For 12 point defects in crystals that contain germanium, the table lists defect formation energy and gap between filled and empty levels. These are calculated values, obtained with r2SCAN in VASP 6.6.1.

```
crystal,crystal structure,defect,defect formation energy (eV),gap between filled and empty levels (eV)
Ge2SiN4,P2_1/m,"Si-on-Ge antisite (site 2 of 2), cell of 28 atoms",-2.56,3.47
Zn2SiGeAs4,I-4,"Si-on-Ge antisite, cell of 40 atoms",-0.18,1.08
Ru4Si3Ge,R3,"Ge vacancy, cell of 31 atoms",2.26,0.00
SiGe,zinc blende,"Ge vacancy, cell of 53 atoms",3.42,0.00
IrGeP,Pmn2_1,"Ge-on-P antisite, cell of 24 atoms",1.18,0.00
Si11Ge3,Cm,"Ge vacancy (site 2 of 3), cell of 55 atoms",3.83,0.00
Si5Ge2,R3m,"Ge vacancy (site 1 of 4), cell of 41 atoms",3.18,0.00
Ge5Sn,Cm,"Sn vacancy (site 1 of 2), cell of 35 atoms",2.65,0.00
Si7Ge4Sn,Cm,"Si vacancy (site 6 of 7), cell of 23 atoms",1.97,0.00
Si7Ge,I-42m,"Si vacancy (site 1 of 3), cell of 31 atoms",3.87,0.00
Si3Ge,P3m1,"Si vacancy (site 6 of 12), cell of 47 atoms",3.81,0.00
SiGe3,P-4m2,"Cu interstitial, cell of 33 atoms",2.08,0.00
```

If you compare two crystals, the one with the larger gap between filled and empty levels usually has the lower defect formation energy. Of all the crystals here, the Si vacancy in Si7Ge has the highest defect formation energy (3.87 eV) and the Si-on-Ge antisite in Ge2SiN4 the lowest (-2.56 eV).

These are neutral defects, and the energies are for atoms swapped with the pure elements.